## Crystals of space group R3m: density of states near the Fermi level and Fermi velocity

For 7 crystals of space group R3m we calculated the density of states near the Fermi level and Fermi velocity with optB88-vdW in CP2K 2026.2. The values are set out in the following table. Relaxed structures from r2SCAN served as the starting point for these calculations. The mean atomic mass is derived from the formula, not from the calculations.

```
crystal	DOS within 0.2 eV of the Fermi level (states/eV per atom)	mean atomic mass (u)	mean Fermi velocity (×10⁵ m/s)
TiTaCN	0.342	64	6.472
NbGaCS	0.196	52	3.842
TaSiC2	0.380	58	3.711
YNbCS	0.277	56	3.108
ScNbCS	0.308	45	3.047
Ag2HN	0.181	58	2.102
Cu2HN	0.150	36	2.056
```

- The data suggest that the density of states near the Fermi level is generally higher for crystals with a higher Fermi velocity.
- This does not hold for every pair. NbGaCS has the higher Fermi velocity (3.842 ×10⁵ m/s against 3.047 ×10⁵ m/s for ScNbCS), yet its density of states near the Fermi level is lower: 0.196 states/eV per atom against 0.308 states/eV per atom.
- The highest Fermi velocity belongs to TiTaCN (6.472 ×10⁵ m/s) and the lowest to Cu2HN (2.056 ×10⁵ m/s).